# Values of Young's modulus, formation energy and Poisson's ratio across crystals of three elements

For 13 crystals of three elements, the Young's modulus, formation energy and Poisson's ratio were calculated with N12 using VASP and are given below.

| crystal | structure | Young's modulus (GPa) | formation energy (eV/atom) | Poisson's ratio |
|---|---|---|---|---|
| MgHgTe2 | I-42d | 35.54 | −0.389 | 0.34 |
| LiGaSe2 | I-42d | 48.73 | −0.847 | 0.29 |
| InCuSe2 | P3m1 | 50.01 | −0.319 | 0.33 |
| AlAuTe2 | I-42d | 55.36 | −0.188 | 0.33 |
| Al3BiAs2 | Imm2 | 88.88 | −0.093 | 0.26 |
| BeCu3S4 | P-43m | 90.02 | −0.281 | 0.34 |
| LuAuO2 | P6_3/mmc | 95.13 | −2.168 | 0.38 |
| Al3SbAs2 | Imm2 | 96.79 | −0.205 | 0.26 |
| Al3As2P | Imm2 | 114.77 | −0.387 | 0.26 |
| BaGeO3 | cubic perovskite | 279.84 | −2.131 | 0.21 |
| BaTiO3 | cubic perovskite | 283.61 | −3.055 | 0.23 |
| BaSiO3 | cubic perovskite | 333.35 | −2.537 | 0.23 |
| MgSiO3 | R3c | 382.86 | −2.665 | 0.24 |

Crystals with a higher Young's modulus tend to have a lower Poisson's ratio. LuAuO2 departs from this trend: its Young's modulus of 95.13 GPa exceeds the 48.73 GPa of LiGaSe2, yet its Poisson's ratio of 0.38 is higher than the 0.29 of LiGaSe2. Likewise, MgSiO3 combines a higher Young's modulus than BaGeO3 (382.86 GPa vs. 279.84 GPa) with a higher Poisson's ratio (0.24 vs. 0.21). With similar Young's moduli of 88.88 GPa and 90.02 GPa, Al3BiAs2 and BeCu3S4 still differ markedly in Poisson's ratio: 0.26 against 0.34.